**Crystals of space group R3m that contain phosphorus compared by formation energy, elastic constant C33 and density**

We calculated the formation energy, elastic constant C33 and density of 8 crystals of space group R3m that contain phosphorus with PET-MAD-S 1.6, running the calculations in UPET. The table gathers the results.

| crystal | formation energy (eV/atom) | C33 (GPa) | density (g/cm³) |
|---|---|---|---|
| AlSbP2 | -0.154 | 40.51 | 3.280 |
| Al8Sb3AsP4 | -0.459 | 132.37 | 3.369 |
| Al5Sb3P2 | -0.362 | 123.30 | 3.628 |
| GaSbAsP | -0.061 | 31.38 | 4.381 |
| Ga4SbAsP4 | -0.268 | 121.09 | 4.404 |
| Ga5Sb3P2 | -0.269 | 124.60 | 5.084 |
| In5Sb3P2 | -0.236 | 93.85 | 5.353 |
| In5Sb3PN | -0.006 | 103.74 | 5.676 |

A crystal with a higher elastic constant C33 will, more often than not, have a lower formation energy. Not every pair follows this rule. In5Sb3PN has a higher elastic constant C33 than AlSbP2 (103.74 GPa against 40.51 GPa), yet its formation energy is higher: -0.006 eV/atom against -0.154 eV/atom. Scanning the elastic constant C33 column, you will find the largest value for Al8Sb3AsP4, at 132.37 GPa, and the smallest for GaSbAsP, at 31.38 GPa. Going down a group for one element does not always move the elastic constant C33 one way, as Al5Sb3P2 123.30 GPa, Ga5Sb3P2 124.60 GPa, In5Sb3P2 93.85 GPa shows.